Mean nearest-neighbour distances of crystals that contain aluminium

For 11 crystals that contain aluminium, we calculate the mean nearest-neighbour distances with PBEsol, running the calculations in VASP, and collect the results in the table below. The formula alone fixes the mean atomic mass, so this column is not a computed result.

```
crystal            mean atomic mass (u)  mean nearest-neighbour distance (Å)
AlGa3As2N2 (Cmm2)                  51.8                                 2.10
Al2CS (R3m)                        24.5                                 2.03
MgAl4SnN6 (Cm)                     27.9                                 1.91
AlCu5Hg2 (Fmmm)                    93.2                                 2.56
AlGaInTe3 (C2/m)                   99.1                                 2.90
Al2Ni (I4_1/amd)                   37.6                                 2.48
GaAlSb2 (C222)                     85.1                                 2.80
AlGa7Bi8 (P-4m2)                  136.7                                 2.74
AlIn3SbAsP2 (Pm)                   78.8                                 2.53
Ti5Al10Mo (P4mm)                   37.8                                 2.73
Mn2Al4CoCu (Pmmm)                  42.5                                 2.50
```

Crystals with a higher mean atomic mass mostly have a larger mean nearest-neighbour distance as well. Compare AlGa3As2N2 with Ti5Al10Mo. The mean atomic mass is higher for AlGa3As2N2, 51.8 u against 37.8 u, and still the mean nearest-neighbour distance of AlGa3As2N2 is smaller: 2.10 Å against 2.73 Å. No crystal here has a mean nearest-neighbour distance above that of AlGaInTe3, 2.90 Å, and none falls below that of MgAl4SnN6, 1.91 Å.

Whether every one of these crystals can be made is a question such calculations leave open. Some exist only on paper.